# Results for crystals that contain yttrium: formation energy and band gap

The formation energy and band gap in the following table are calculated values. They were obtained with HSE06 in VASP for 8 crystals that contain yttrium. Unlike the other columns, the mean atomic mass comes straight from the formula and not from the calculations.

| crystal | structure | formation energy (eV/atom) | band gap (eV) | mean atomic mass (u) |
|---|---|---|---|---|
| LaYAl2O6 | P4/mmm | -3.445 | 4.6 | 37.8 |
| LuYN2 | P-3m1 | -1.908 | 1.0 | 73.0 |
| YN | rock salt | -1.898 | 1.1 | 51.5 |
| Y3Si5N9O | Pbcm | -1.717 | 3.9 | 30.5 |
| YSc2InN4 | P2/m | -1.437 | 1.9 | 43.7 |
| YSc2InN4 | P4mm | -1.428 | 1.4 | 43.7 |
| YAlIn2N4 | Cmmm | -0.581 | 1.5 | 50.2 |
| SrYPb6 | Fm-3m | -0.380 | 0.0 | 177.5 |

If you compare the mean atomic mass and the band gap column, you will see that a higher mean atomic mass mostly goes with a smaller band gap. Not every pair fits. Take LaYAl2O6 (mean atomic mass 37.8 u, band gap 4.6 eV) and Y3Si5N9O (mean atomic mass 30.5 u, band gap 3.9 eV): LaYAl2O6 has the higher mean atomic mass, yet its band gap is larger. The band gap ranges from 0.0 eV for SrYPb6 to 4.6 eV for LaYAl2O6.